We report the change in volume per atom and distance to the site's neighbours of 9 silver-doped crystals. The values were obtained from PBE calculations in Quantum ESPRESSO.

\begin{tabular}{lrrrr}
\hline
crystal & crystal structure & defect & change in volume (\%) & mean distance to neighbours (Å) \\
\hline
PdIr2 & I4/mmm & Ag-doped, cell of 27 atoms & 0.6 & 2.770 \\
Na2CaOF2 & P4/mmm & Ag-doped, cell of 24 atoms & -0.1 & 2.385 \\
SiGe3O8 & Cmmm & Ag-doped, cell of 48 atoms & 3.3 & 2.036 \\
Li2AuGe & F-43m & Ag-doped, cell of 32 atoms & 0.3 & 2.718 \\
Si3GeO8 & Cmmm & Ag-doped, cell of 24 atoms & 7.0 & 2.012 \\
TiZnGa2 & P4/mmm & Ag-doped, cell of 32 atoms & 1.0 & 2.816 \\
Au & fcc & Ag-doped, cell of 27 atoms & -0.1 & 2.930 \\
MgZnO2 & P3m1 & Ag-doped, +0.8\% biaxial strain in the (0001) plane, cell of 36 atoms & 1.4 & 2.242 \\
Hf2NiPtGe2 & P-4m2 & Ag-doped, cell of 24 atoms & 2.3 & 2.692 \\
\hline
\end{tabular}

Crystals with a larger change in volume per atom tend to have a smaller distance to the site's neighbours. A departure from this pattern appears for Ag-doped TiZnGa2 and Ag-doped Na2CaOF2. The change in volume per atom is larger for Ag-doped TiZnGa2 (1.0 %) than for Ag-doped Na2CaOF2 (-0.1 %), yet the distance to the site's neighbours is larger for Ag-doped TiZnGa2 (2.816 Å) than for Ag-doped Na2CaOF2 (2.385 Å).